# Table of minimum optical phonon frequency, shear modulus, mean nearest-neighbour distance and formation energy for crystals of two elements

Using PET-OMat-S in UPET, we calculate the minimum optical phonon frequency, shear modulus, mean nearest-neighbour distance and formation energy for each of 10 crystals of two elements. The table shows the values.

| crystal | structure | min. optical phonon at Γ (cm⁻¹) | shear modulus (GPa) | mean nearest-neighbour distance (Å) | formation energy (eV/atom) |
|---|---|---|---|---|---|
| LiHf2 | I4/mmm | 123.0 | 28.73 | 3.022 | 0.1437 |
| Ge5Pb | C2/m | 13.1 | 26.43 | 2.546 | 0.1328 |
| NiPb2 | Pnnm | 35.8 | 18.20 | 2.617 | 0.0791 |
| Co7Pd3 | P3m1 | 41.3 | 79.67 | 2.510 | 0.0726 |
| Si11Sn | Cm | 68.9 | 54.60 | 2.375 | 0.0488 |
| Ni3Pd | P4/mmm | 121.4 | 76.31 | 2.497 | 0.0307 |
| Fe5Ni | Cmmm | 115.0 | 67.69 | 2.458 | 0.0173 |
| CrAl5 | R-3c | 139.9 | 66.26 | 2.688 | -0.0953 |
| Co4B3 | C2/c | 111.1 | 96.34 | 1.960 | -0.2744 |
| GaN | wurtzite | 146.2 | 117.25 | 1.967 | -0.5192 |

GaN gives the lowest formation energy we find in this table, -0.5192 eV/atom, while LiHf2 gives the highest formation energy, 0.1437 eV/atom. Crystals with a higher shear modulus mostly have a lower formation energy. The tendency does not hold for Co7Pd3 and CrAl5. Although Co7Pd3 has the higher shear modulus of the two, 79.67 GPa against 66.26 GPa, its formation energy of 0.0726 eV/atom is higher than the -0.0953 eV/atom of CrAl5.